I calculated the formation energy, elastic constant C33 and elastic constant C11 of 10 crystals that contain aluminium with SevenNet-l3i5+D3(BJ), using SevenNet 0.13.0, and put the results in the table below.

| crystal | structure | formation energy (eV/atom) | C33 (GPa) | C11 (GPa) |
|---|---|---|---|---|
| LaScAl2O6 | P-3m1 | -3.19 | 277.8 | 203 |
| AlB5As6 | P-6m2 | 0.61 | 27.5 | 214 |
| Al2AsP | R3m | -0.52 | 147.5 | 149 |
| AlInO3 | R3m | -2.34 | 303.6 | 286 |
| ScAl2InO6 | P-3m1 | -2.85 | 305.8 | 300 |
| Al3In2P5 | R3m | -0.40 | 147.9 | 120 |
| La2ScAlO6 | P4/mmm | -3.41 | 280.7 | 335 |
| Al4In4Sb4AsP3 | R3m | -0.18 | 105.9 | 87 |
| LuScAl2O6 | P-3m1 | -3.37 | 288.8 | 293 |
| Al4GaP5 | I-4 | -0.56 | 126.2 | 138 |

In general, the elastic constant C33 goes down as the formation energy goes up. Where the formation energy is higher, the elastic constant C33 tends to be lower. It doesn't hold for every pair. For ScAl2InO6 I get a formation energy of -2.85 eV/atom and an elastic constant C33 of 305.8 GPa, for La2ScAlO6 a formation energy of -3.41 eV/atom and an elastic constant C33 of 280.7 GPa, so ScAl2InO6 has the higher formation energy but its elastic constant C33 is higher. Taking only the 5 crystals that contain oxygen, the average formation energy is -3.03 eV/atom. The remaining crystals average -0.21 eV/atom.